Indium-doped crystals that contain germanium: change in volume per atom and distance to the site's neighbours

Calculations with rev-vdW-DF2 in CP2K were performed for 6 indium-doped crystals that contain germanium, and the resulting change in volume per atom and distance to the site's neighbours are collected in the table below.

\begin{tabular}{lrrrr}
\hline
crystal & crystal structure & defect & change in volume (\%) & mean distance to neighbours (Å) \\
\hline
SiGe & Pmma & In-doped, cell of 32 atoms & 2.038 & 2.5773 \\
LaIrGe3 & I4mm & In-doped, cell of 25 atoms & 1.436 & 2.5995 \\
Ge & P6\_3/mmc & In-doped, cell of 32 atoms & 1.423 & 2.6040 \\
SiGe2Sn & R3m & In-doped, cell of 28 atoms & -0.301 & 2.6192 \\
Ge7Sn & P3m1 & In-doped, cell of 32 atoms & -0.266 & 2.6373 \\
Ge3SnTe3Se & Pm & In-doped, cell of 32 atoms & -0.777 & 3.1420 \\
\hline
\end{tabular}

For most entries, a larger change in volume per atom is accompanied by a smaller distance to the site's neighbours. This does not hold for In-doped Ge7Sn and In-doped SiGe2Sn. The change in volume per atom of In-doped Ge7Sn is larger (-0.266 % against -0.301 %), but its distance to the site's neighbours is larger (2.6373 Å against 2.6192 Å). In-doped Ge3SnTe3Se is found to have the largest distance to the site's neighbours in the table (3.1420 Å), while In-doped SiGe has the smallest (2.5773 Å). The 3 crystals that contain tin have a mean distance to the site's neighbours of 2.7995 Å, the others one of 2.5936 Å.